Crystals that contain fluorine: band gaps

The table that follows gathers 13 crystals that contain fluorine together with their band gaps. The values are not measured but calculated, with HSE06@PBE as implemented in GPAW. The geometries come from an earlier relaxation with PBE. I have included the mean atomic mass for reference. It is taken from the formula, not computed.

| crystal | structure | band gap (eV) | mean atomic mass (u) |
|---|---|---|---|
| KH3F4 | R-3c | 9.6 | 14.76 |
| NaBe2BO3F2 | R32 | 7.4 | 15.31 |
| Li6BrF5 | P2/m | 4.2 | 18.04 |
| MgZnF4 | I4_1/amd | 6.6 | 27.61 |
| RbK3F4 | Cmmm | 7.9 | 34.84 |
| BaSrF4 | Imma | 8.4 | 50.16 |
| BaCdF4 | P4/mmm | 5.9 | 54.29 |
| LaLuY2N3F3 | Pm | 2.7 | 59.07 |
| Tl2SiF6 | Fm-3m | 6.2 | 61.20 |
| BaPbCl2F2 | R-3m | 5.2 | 75.57 |
| Cs2ClF | R-3m | 6.3 | 80.07 |
| BaCdSbF | P4/nmm | 0.8 | 97.62 |
| CsPbIF2 | Pmmm | 3.8 | 101.00 |

The largest band gap in the table belongs to KH3F4 and the smallest to BaCdSbF. On the whole, crystals with a larger band gap have a lower mean atomic mass, although there are exceptions. I note an exception in Cs2ClF and Li6BrF5. Although Cs2ClF has a larger band gap (6.3 eV) than Li6BrF5 (4.2 eV), its mean atomic mass of 80.07 u is higher than the 18.04 u found for Li6BrF5.

I should add that these calculations say nothing about whether each of these crystals can actually be made. Some are known only from calculations.